Maximum gap near the Fermi level, change in volume per atom and distance to the site's neighbours calculated for point defects in crystals that contain sulfur

AM05 calculations with SIESTA 5.4.2 were performed for 8 point defects in crystals that contain sulfur, and the resulting maximum gap near the Fermi level, change in volume per atom and distance to the site's neighbours are given in the table.

```
crystal     crystal structure                                                             defect  max. gap near the Fermi level (eV)  change in volume (%)  mean distance to neighbours (Å)
MgHgS2                    R3m                  12.5% N, +1.5% biaxial strain in the (0001) plane                                0.85                -3.537                             2.12
AgPTeS                     Cc                                                           12.5% As                                0.22                -1.927                             2.37
AgGaS2                  I-42d                                                           12.5% Zn                                0.94                 0.435                             2.38
CdS                     I-4m2  Hg-doped, +2% biaxial strain in the (001) plane, cell of 32 atoms                                0.95                 0.141                             2.58
Na2AgBi3S6               C2/m                                         Zn-doped, cell of 24 atoms                                1.11                -3.831                             2.60
LuSF                     R-3m                                                           12.5% Zr                                1.61                -1.688                             2.60
Rb2GeS3                  C2/m                                                           16.7% Br                                0.84                 4.496                             2.97
PbS                 rock salt                                                           6.25% Au                                0.38                -0.602                             2.98
```

The upper end of the maximum gap near the Fermi level range is occupied by LuSF with 12.5% Zr (1.61 eV) and the lower end by AgPTeS with 12.5% As (0.22 eV). The maximum gaps near the Fermi level are not ordered in any evident manner by the changes in volume per atom.